### Crystals that contain selenium, Debye temperature, shear modulus, band gap and density

The table holds the Debye temperature, shear modulus, band gap and density of 11 crystals that contain selenium. All values are my own calculations with r2SCAN+D3(BJ), run in VASP 6.6.1.

```
crystal,structure,elastic Debye temperature (K),shear modulus (GPa),band gap (eV),density (g/cm³)
Hg2SeS,P-4m2,137,11.7,0.0,7.752
Cd4Te3Se,Pmm2,164,14.0,1.0,5.736
CdSe,zinc blende,179,14.8,1.1,5.585
CdSe,NiAs type,179,15.8,0.6,6.931
PdTeSe,P3m1,191,20.2,0.0,7.930
Cd2SeS,P-4m2,194,15.6,1.3,5.219
Mg4Te3Se,Pmm2,210,14.5,2.6,3.730
SrSe,rock salt,276,31.0,2.6,4.554
ZrSe2,P2_1/c,283,35.3,0.6,5.939
Sr4SeS3,Pm-3m,325,35.0,2.8,3.896
RuSe2,Pa-3,458,106.5,0.5,8.195
```

On the whole, the Debye temperature is higher where the shear modulus is higher. An exception I find is CdSe (NiAs type), whose shear modulus (15.8 GPa) is higher than that of Mg4Te3Se (14.5 GPa) while its Debye temperature (179 K) is lower than that of Mg4Te3Se (210 K). The shear modulus ranges from 11.7 GPa for Hg2SeS to 106.5 GPa for RuSe2.